## Density and volume per atom for a set of crystals that contain aluminium

This file holds density and volume per atom for 17 crystals that contain aluminium. The values come from PBEsol calculations run in the unnamed plane-wave code. Unlike the other values, the mean atomic mass does not come from the calculations. It is fixed by the formula.

```
crystal	structure	density (g/cm³)	mean atomic mass (u)	volume per atom (Å³)
Al5Mo3	P4/mmm	5.87	52.84	14.952
Al6In2As5N3	Pm	4.60	50.51	18.226
AlIn2BAs4	Cm	5.19	70.89	22.660
Nb2Al3Cu	P6_3/mmc	6.14	55.05	14.887
Ba2AlGa3O8	P3	4.89	45.63	15.486
MnAl	CsCl type	5.50	40.96	12.371
Al3CuP2S2	P-4m2	2.92	33.82	19.235
AlGa4SbP4	Cm	4.23	55.15	21.651
Al2B4Sb2PN3	Pm	4.24	34.48	13.518
Al3Ga4InSbAs7	Pm	4.82	70.05	24.114
Al3InAs3P	Cm	4.01	56.44	23.359
TaAlPb2O6	Fm-3m	9.95	71.83	11.990
Zr3AlMo2N6	P3m1	7.46	48.05	10.703
NbAl2Ni	I-4m2	5.92	51.39	14.408
AlCu6Bi	P-6m2	9.32	77.15	13.751
AlSe	rock salt	4.48	52.98	19.656
MnAlGe	P4/nmm	5.95	51.52	14.380
```

Sorting by density roughly reverses the order by volume per atom. Crystals with a higher density mostly have a smaller volume per atom. Compare Al5Mo3 and Al2B4Sb2PN3. Al5Mo3 has the higher density, 5.87 g/cm³ against 4.24 g/cm³. But its volume per atom is larger, 14.952 Å³ against 13.518 Å³. The density of Al5Mo3 is higher than that of Al2B4Sb2PN3, even with a larger volume per atom. This comes from its heavier atoms. They weigh 52.84 u on average, compared with 34.48 u for Al2B4Sb2PN3. AlGa4SbP4 and Al2B4Sb2PN3 have nearly the same density (4.23 g/cm³ and 4.24 g/cm³). Their volume per atom differs clearly: 21.651 Å³ against 13.518 Å³. 4 crystals in the table contain indium. Their mean volume per atom is 22.090 Å³, against 15.153 Å³ for the rest. The largest volume per atom belongs to Al3Ga4InSbAs7 (24.114 Å³). The smallest volume per atom belongs to Zr3AlMo2N6 (10.703 Å³).